# Crystals that contain lutetium: minimum direct gap and effective hole mass

For 13 crystals that contain lutetium, the table gives minimum direct gap and effective hole mass. The values come from PBE calculations that I run in SIESTA. The column with the mean atomic mass needs no calculation beyond the formula.

| crystal | minimum direct gap (eV) | hole mass (mₑ) | mean atomic mass (u) |
|---|---|---|---|
| Lu2Se2S (P-6m2) | 1.8 | 0.26 | 107.99 |
| Lu2InN3 (I4/mmm) | 0.6 | 0.27 | 84.46 |
| CsRbLu2Se4 (C2/m) | 2.1 | 0.39 | 110.53 |
| CsLu2AsC (P4mm) | 0.8 | 0.66 | 113.96 |
| LuYSc2O6 (P4/mmm) | 2.5 | 0.88 | 44.98 |
| LuYSc2O6 (Pm) | 3.3 | 0.93 | 44.98 |
| Na3CaLuSe4 (P-43m) | 2.6 | 1.13 | 66.66 |
| LuScAl2O6 (I-42m) | 3.0 | 1.16 | 36.99 |
| LuGaO3 (C2/m) | 3.1 | 1.25 | 58.54 |
| LaLuAl2O6 (P4/mmm) | 3.7 | 1.51 | 46.38 |
| Lu2TaNbO8 (C2) | 3.7 | 1.77 | 62.65 |
| Lu2Ge2O7 (Fd-3m) | 2.9 | 1.84 | 55.20 |
| LuTaO4 (I-4m2) | 2.9 | 2.57 | 69.99 |

I see a tendency for the minimum direct gap to be larger in crystals whose effective hole mass is larger. Lu2Ge2O7 and LuYSc2O6 (Pm) go against this: Lu2Ge2O7 has the larger effective hole mass (1.84 mₑ against 0.93 mₑ), yet its minimum direct gap is smaller, 2.9 eV against 3.3 eV. Another exception comes from LuTaO4 and LaLuAl2O6. The effective hole mass of LuTaO4 is larger, at 2.57 mₑ compared with 1.51 mₑ for LaLuAl2O6, but LuTaO4 still shows a minimum direct gap of 2.9 eV, which is smaller than the 3.7 eV of LaLuAl2O6.